Table of density, volume per atom and band gap for crystals of space group R-3m that contain chlorine

The 9 crystals of space group R-3m that contain chlorine in this table are compared by density, volume per atom and band gap. The calculations used r2SCAN and were run in the unnamed plane-wave code. The mean atomic mass is not a calculated result. It follows directly from the chemical formula.

| crystal | density (g/cm³) | volume per atom (Å³) | mean atomic mass (u) | band gap (eV) |
|---|---|---|---|---|
| Li2BrCl | 2.9 | 18.64 | 32.31 | 5.913 |
| Na2HCl | 1.9 | 18.42 | 20.61 | 4.602 |
| Cs4TiGeCl12 | 3.2 | 30.70 | 59.86 | 2.568 |
| Li5NCl2 | 1.8 | 13.53 | 14.95 | 2.553 |
| LiCuCl2 | 3.5 | 16.62 | 35.35 | 2.463 |
| Cd2AsCl | 5.9 | 23.73 | 83.80 | 0.000 |
| Cd2PCl | 5.4 | 22.46 | 72.81 | 0.000 |
| Cd2SbCl | 5.9 | 26.78 | 95.51 | 0.000 |
| Cd2BiCl | 6.9 | 28.11 | 117.31 | 0.000 |

Among the 4 crystals that contain cadmium, the band gap averages 0.000 eV, and among the others it averages 3.620 eV. Crystals with a larger band gap tend to have a lower density. Li2BrCl and Li5NCl2 run against this tendency. Although the band gap of Li2BrCl is larger, 5.913 eV as against 2.553 eV, its density (2.9 g/cm³) is higher than that of Li5NCl2 (1.8 g/cm³).